# Crystals with the bcc structure: calculated elastic constant C44, volume per atom and elastic constant C12

The table contains 6 crystals with the bcc structure. For each crystal it shows the elastic constant C44, volume per atom and elastic constant C12, calculated with MEAM in LAMMPS.

```
crystal  C44 (GPa)  volume per atom (Å³)  C12 (GPa)
Ni          158.55                  10.9      226.8
Co          140.70                  11.1      174.9
Fe          121.47                  11.7      139.0
Cr          131.33                  12.0      115.1
Nb           22.66                  18.0      138.1
Mg           35.25                  22.8       32.9
```

The largest volume per atom in the table belongs to Mg (22.8 Å³), and the smallest to Ni (10.9 Å³). Crystals with a higher elastic constant C12 mostly have a smaller volume per atom. This is a tendency, not a strict rule. Nb and Cr do not follow this tendency. Nb has the higher elastic constant C12 (138.1 GPa against 115.1 GPa), but its volume per atom is larger (18.0 Å³ against 12.0 Å³). Compare Fe and Nb. Their elastic constants C12 are close, 139.0 GPa against 138.1 GPa. Their volumes per atom are not: 11.7 Å³ against 18.0 Å³.